Calculations with HSE06 in VASP gave the band gaps shown here. The table contains 8 crystals that contain mercury. Atomic positions and cells were relaxed beforehand with PBE. The mean atomic mass follows directly from the formula of each crystal. Some crystals in this list exist only on paper. The calculations do not show whether they can be made.

| crystal | structure | band gap (eV) | mean atomic mass (u) |
|---|---|---|---|
| HgTe | rock salt | 0.00 | 164 |
| Hg2O | Pn-3m | 0.00 | 139 |
| ZnCdHg3Te4Se | Cm | 0.37 | 137 |
| ZnHgTeSe | P3m1 | 0.52 | 118 |
| Li2HgI4 | P-42m | 2.61 | 103 |
| CaHgGeSe3 | P-6 | 1.17 | 92 |
| Zn2Hg2SeS3 | Pm | 0.98 | 88 |
| MgZn3HgS5 | R3m | 1.95 | 58 |

A mean band gap of 0.30 eV holds for the 3 crystals that contain tellurium. The remaining crystals give a mean of 1.34 eV. Crystals with a larger band gap mostly have a lower mean atomic mass. This is a tendency, and exceptions occur. Against the trend, the mean atomic mass of Li2HgI4 is higher than that of Zn2Hg2SeS3, at 103 u against 88 u. This holds although the band gap of Li2HgI4 is larger, at 2.61 eV against 0.98 eV.